Here 13 crystals of space group I4/m appear with their formation energy, volume per atom, density and maximum atomic spin moment, each computed with PBEsol using VASP 6.6.1.

| crystal | formation energy (eV/atom) | volume per atom (Å³) | density (g/cm³) | max. spin moment of an atom (μB) |
|---|---|---|---|---|
| FeNi2Pt12 | -0.067 | 14.3 | 19.5 | 3.10 |
| VAu4 | -0.015 | 16.3 | 17.1 | 1.71 |
| Ta4VN5 | -1.106 | 10.2 | 13.8 | 1.36 |
| Ag4Mo | 0.494 | 16.5 | 10.6 | 1.86 |
| HfRuPb2O6 | -1.857 | 12.9 | 10.2 | 1.35 |
| Lu2AlFeO6 | -2.757 | 10.2 | 8.6 | 2.61 |
| La2GaRuO6 | -2.479 | 11.9 | 7.6 | 0.72 |
| Sr2RuSnO6 | -2.074 | 12.7 | 6.4 | 1.38 |
| Sr2NiTeO6 | -1.945 | 12.3 | 6.2 | 1.54 |
| Sr2CuTeO6 | -1.914 | 12.5 | 6.1 | 0.59 |
| Li4MoO4 | -1.949 | 10.2 | 3.4 | 0.43 |
| Li4VH4 | -0.190 | 9.2 | 1.7 | 2.33 |
| Li4TiH4 | -0.198 | 9.7 | 1.5 | 1.38 |

A larger volume per atom tends to go with a higher density. Sr2RuSnO6 breaks the pattern relative to Ta4VN5. Its volume per atom is larger (12.7 Å³ against 10.2 Å³), and still its density is lower (6.4 g/cm³ against 13.8 g/cm³). The relation we use is simple: density equals mean atomic mass over volume per atom. In units of u and Å³, a factor of 1.6605 turns this into g/cm³.